The table below lists the volume per atom, band gap and density of 7 crystals of the NiAs type, all calculated with PBE in VASP.

| crystal | volume per atom (Å³) | band gap (eV) | density (g/cm³) |
|---|---|---|---|
| KI | 46.89 | 3.72 | 2.94 |
| WS | 14.55 | 0.00 | 12.32 |
| MgH | 11.45 | 0.00 | 1.84 |
| BeS | 12.36 | 1.46 | 2.76 |
| KCl | 32.57 | 4.98 | 1.90 |
| KBr | 37.89 | 4.24 | 2.61 |
| PdTe | 22.02 | 0.00 | 8.82 |

In the series KCl 4.98 eV, KBr 4.24 eV, KI 3.72 eV, where only one element changes down its group, the band gap decreases step by step. Crystals with a larger band gap tend to have a larger volume per atom as well, though not necessarily without exceptions.

Compare BeS and PdTe. BeS has the larger band gap, 1.46 eV against 0.00 eV, yet the volume per atom of BeS, at 12.36 Å³, is smaller than the 22.02 Å³ of PdTe. The 3 crystals that contain potassium have a mean band gap of 4.31 eV, compared with 0.36 eV for the rest. Volumes calculated with PBE tend to be slightly larger than measured ones, which makes the densities slightly too low.